The minimum direct gaps tabulated here were calculated for 13 crystals of four elements. The calculations used PBEsol and were run in GPAW. Prior to these calculations, all structures had been relaxed using PBE. Unlike the other columns, the mean atomic mass is taken from the formula rather than from the calculations.

```
crystal      structure  minimum direct gap (eV)  mean atomic mass (u)
YScAl2N4          Cmmm                     0.75                 30.48
Zr2SiGeO8          I-4                     4.07                 34.26
SiGeSn2O8           C2                     2.59                 38.84
Mg4Cu4AsP3       P-43m                     0.42                 43.27
SrSi2PbO6       P4/mmm                     3.17                 44.70
WMoTeO9           Amm2                     1.23                 45.95
Ta2NbVO10           Pm                     1.67                 47.55
Ba3ZrTi2O9        Cmmm                     2.11                 49.53
Ba3ZrTi2O9        Amm2                     2.62                 49.53
ZrHf2TiO8         Pmm2                     2.28                 52.01
Al8GaInAs10         Cm                     1.14                 57.48
Ba2ScTaO6         Pmm2                     1.54                 59.66
MgCd2SnSe4        Pmm2                     1.32                 85.46
```

In terms of minimum direct gap, Zr2SiGeO8 (4.07 eV) and Mg4Cu4AsP3 (0.42 eV) mark the two ends of the range. Within this set, knowing the mean atomic mass of a crystal says little about its minimum direct gap. Averaged over the 3 crystals that contain silicon, the minimum direct gap is 3.28 eV. For the remaining crystals the average is 1.51 eV.